### Table of formation energy and net spin moment per atom for crystals of three elements

The table below lists the formation energy and net spin moment per atom of 10 crystals of three elements, as calculated with PBE in ABINIT.

| crystal | structure | formation energy (eV/atom) | net moment per atom (μB) |
|---|---|---|---|
| Cr3SnN | Pm-3m | −0.129 | 0.001 |
| CrMoB4 | Immm | −0.308 | 0.271 |
| Al3Co2Rh | P4/mmm | −0.746 | 0.057 |
| MgMnO3 | cubic perovskite | −1.680 | 0.600 |
| MgFeO3 | R-3 | −1.769 | 0.400 |
| VMnO4 | Cmmm | −2.037 | 0.659 |
| Ca2RuO4 | I4/mmm | −2.064 | 0.047 |
| VWO4 | Pmn2_1 | −2.134 | 0.301 |
| TiFeO3 | R3c | −2.185 | 0.800 |
| TiFeO3 | R-3 | −2.219 | 0.800 |

When the crystals are compared in pairs, the one with the higher formation energy usually has the smaller net spin moment per atom. Compare MgMnO3 and Ca2RuO4: the formation energy is higher for MgMnO3 (−1.680 eV/atom against −2.064 eV/atom), whereas the net spin moment per atom of MgMnO3 is larger (0.600 μB against 0.047 μB). This does not follow the tendency. For VMnO4 and Ca2RuO4, the formation energies agree closely (−2.037 eV/atom and −2.064 eV/atom), while the net spin moment per atom is 0.659 μB for the first and 0.047 μB for the second.